A look at distance to the site's neighbours and change in volume per atom in point defects in crystals that contain strontium

Calculations with PBE, run in SIESTA, supplied the distance to the site's neighbours and change in volume per atom of the 10 point defects in crystals that contain strontium collected in the table below.

| crystal | crystal structure | defect | mean distance to neighbours (Å) | change in volume (%) |
|---|---|---|---|---|
| KSrCO3F | Amm2 | Bi-doped, +2% biaxial strain in the (11-20) plane, cell of 28 atoms | 2.652 | -0.66 |
| SrIr2 | I4_1/amd | 12.5% La, −1% biaxial strain in the (001) plane | 3.205 | -0.14 |
| SrS | rock salt | I-doped, cell of 32 atoms | 3.241 | 1.38 |
| BaSrNb2O6 | P4/mmm | 8.33% N | 1.998 | 0.09 |
| Sr5CdO6 | Pmmm | La-doped, cell of 24 atoms | 2.487 | 2.58 |
| SrTiO3 | P4/mmm | La-doped, +1% biaxial strain in the (001) plane, cell of 30 atoms | 2.760 | 0.10 |
| SrMg2Bi2 | P-3m1 | 16.7% Sn | 2.915 | -0.66 |
| Sr2Si | Pnma | 25% P | 3.416 | -1.50 |
| Sr | bcc | 12.5% Cs | 4.130 | 5.38 |
| SrPd2 | cubic Laves | 25% Ba | 3.353 | 1.79 |

In this set of crystals, the distance to the site's neighbours does not appear to depend in any clear way on the change in volume per atom. At one end of the range stands Sr with 12.5% Cs, whose change in volume per atom of 5.38 % is the largest here. At the other end is Sr2Si with 25% P, with -1.50 %.